**The densities of states near the Fermi level of crystals of space group P3m1**

For 12 crystals of space group P3m1, the densities of states near the Fermi level were calculated with PBE, using CP2K, and are collected in the table below. The crystal structures were relaxed beforehand with LDA. The mean atomic mass is simply worked out from the formula, not obtained from the calculations. These results do not tell us whether each crystal can actually be made. Some of them are known only from calculations.

| crystal | DOS within 0.2 eV of the Fermi level (states/eV per atom) | mean atomic mass (u) |
|---|---|---|
| Si2GeC | 0.189 | 35.20 |
| GaInAsN | 0.344 | 68.37 |
| Fe3CoNiPt | 0.775 | 80.04 |
| TaNbWP3 | 0.353 | 91.77 |
| TaWMoP3 | 0.440 | 92.28 |
| TaCrWP3 | 0.569 | 84.95 |
| GaInSb2 | 0.021 | 107.02 |
| TiTaNbC3 | 0.312 | 59.63 |
| NiPdRuSi6 | 0.247 | 48.30 |
| TaNbVN3 | 0.127 | 61.14 |
| Ti3V3C4 | 0.461 | 34.45 |
| HfNb2CN2 | 0.399 | 67.39 |

In this table, the density of states near the Fermi level and the mean atomic mass show no clear relation to each other. No crystal in the table has a density of states near the Fermi level above that of Fe3CoNiPt, which is 0.775 states/eV per atom, and none has one below that of GaInSb2, which is 0.021 states/eV per atom.